## Calculated Fermi velocity and volume per atom of crystals that contain cobalt

This table holds Fermi velocity and volume per atom of 9 crystals that contain cobalt, all worked out by calculation in Quantum ESPRESSO 7.5 with AM05.

| crystal | structure | mean Fermi velocity (×10⁵ m/s) | volume per atom (Å³) |
|---|---|---|---|
| CoW3 | Fm-3m | 2.5 | 14.4 |
| Al2CoAg | Heusler | 5.3 | 13.5 |
| TiInFeCo | F-43m | 2.2 | 13.2 |
| CoPt | CsCl type | 2.3 | 13.0 |
| TiCo | CsCl type | 3.1 | 12.6 |
| Fe2CoPd | P4/mmm | 3.6 | 12.1 |
| TiGaFeCo | F-43m | 2.3 | 11.7 |
| CoRuSi2 | P4/mmm | 3.9 | 11.3 |
| FeCo | CsCl type | 3.5 | 10.9 |

Al2CoAg has the highest Fermi velocity in the table, at 5.3 ×10⁵ m/s, and TiInFeCo the lowest, at 2.2 ×10⁵ m/s. The volume per atom and the Fermi velocity appear unrelated across this table.